In this exercise we work with 12 crystals that contain germanium, whose formation energy and mean nearest-neighbour distance were computed at the r2SCAN level in VASP 6.6.1.

```
crystal	formation energy (eV/atom)	mean nearest-neighbour distance (Å)
ZnNi2Ge (Heusler)	-0.22	2.4856
Th2SiGeO8 (I-4m2)	-3.37	1.8106
Ti2Mo2Si5Ge3 (Amm2)	-0.29	2.6319
Si5Ge (P2_1/m)	0.01	2.3585
Ge6SnPbTe8 (Cm)	-0.11	2.8411
Zn2Ge (antifluorite)	0.08	2.5822
Hf3Ge4Sn (P-43m)	0.29	2.6414
Si4GeSn3 (R3)	0.32	2.4904
Cu4Hg2GeSnS8 (Amm2)	-0.38	2.3312
MgZnGeO4 (Cm)	-2.00	1.8108
Li4GeCO6 (C2)	-2.03	1.6409
Mg2HfGeO6 (R3)	-2.92	1.9456
```

At the top of the range stands Si4GeSn3, with a formation energy of 0.32 eV/atom. At the bottom stands Th2SiGeO8, with −3.37 eV/atom. If the rows are compared pairwise, the one with the larger mean nearest-neighbour distance usually also has the higher formation energy. Against the tendency, Ge6SnPbTe8 combines a larger mean nearest-neighbour distance than Si4GeSn3 (2.8411 Å against 2.4904 Å) with a formation energy that is lower (−0.11 eV/atom against 0.32 eV/atom). Another exception appears with Ti2Mo2Si5Ge3 and Si5Ge: Ti2Mo2Si5Ge3 has the larger mean nearest-neighbour distance (2.6319 Å against 2.3585 Å), yet its formation energy is lower than that of Si5Ge (−0.29 eV/atom against 0.01 eV/atom). If only the 4 crystals that contain oxygen are taken, the mean formation energy is −2.58 eV/atom. Without them it is −0.04 eV/atom.